# Calculated band gap, effective hole mass and formation energy for crystals of space group R-3

This table reports the band gap, effective hole mass and formation energy of 7 crystals of space group R-3, calculated with rev-vdW-DF2 using VASP 6.6.1.

| crystal | band gap (eV) | hole mass (mₑ) | formation energy (eV/atom) |
|---|---|---|---|
| PbPTe3 | 0.463 | 0.2 | -0.0577 |
| ZnPTe3 | 0.490 | 0.3 | -0.0241 |
| CdPTe3 | 0.361 | 0.4 | -0.0547 |
| Si3SnO6 | 1.056 | 0.5 | -1.8272 |
| HfSnO3 | 2.305 | 0.6 | -2.7565 |
| SnPS3 | 1.452 | 0.7 | -0.4270 |
| Na2ReI6 | 0.535 | 2.0 | -0.7974 |

- Crystals with a higher formation energy tend to have a smaller band gap.
- Compared with PbPTe3, ZnPTe3 has a higher formation energy (-0.0241 eV/atom vs. -0.0577 eV/atom) and still a larger band gap (0.490 eV vs. 0.463 eV), contrary to the trend.
- Splitting the table into the 3 crystals that contain tin and the rest gives mean values of band gap of 1.604 eV and 0.462 eV, respectively.
- Across the table, the band gap ranges from 0.361 eV for CdPTe3 to 2.305 eV for HfSnO3.